**Computed maximum atomic spin moment and formation energy of crystals of space group P-4m2**

PBE calculations with Quantum ESPRESSO were performed for 8 crystals of space group P-4m2, and the resulting maximum atomic spin moment and formation energy are given in the table. Unlike the other quantities, the mean atomic mass is fixed by the chemical formula and requires no calculation.

```
crystal     max. spin moment of an atom (μB)  mean atomic mass (u)  formation energy (eV/atom)
Co3Ni3Ru2                              1.753                  69.4                        0.14
TiAlSb2                                0.794                  79.6                        0.08
RbAlCuN2                               0.289                  40.8                       -0.09
Na2MnZnBi2                             3.979                  97.4                       -0.14
MnFe3CoPt3                             3.545                 108.3                       -0.17
TiAlAs2                                0.677                  56.2                       -0.30
VCo2MoSi2                              0.074                  53.5                       -0.37
TiAlP2                                 0.576                  34.2                       -0.47
```

A broad positive correlation between mean atomic mass and maximum atomic spin moment is observed, with a higher mean atomic mass mostly going together with a larger maximum atomic spin moment. This tendency is not followed by VCo2MoSi2 and TiAlP2. Although the mean atomic mass of VCo2MoSi2 is higher (53.5 u against 34.2 u), its maximum atomic spin moment of 0.074 μB is smaller than the 0.576 μB of TiAlP2. Averaged over the 4 crystals that contain aluminium, the maximum atomic spin moment amounts to 0.584 μB. The average over the rest of the table is 2.338 μB.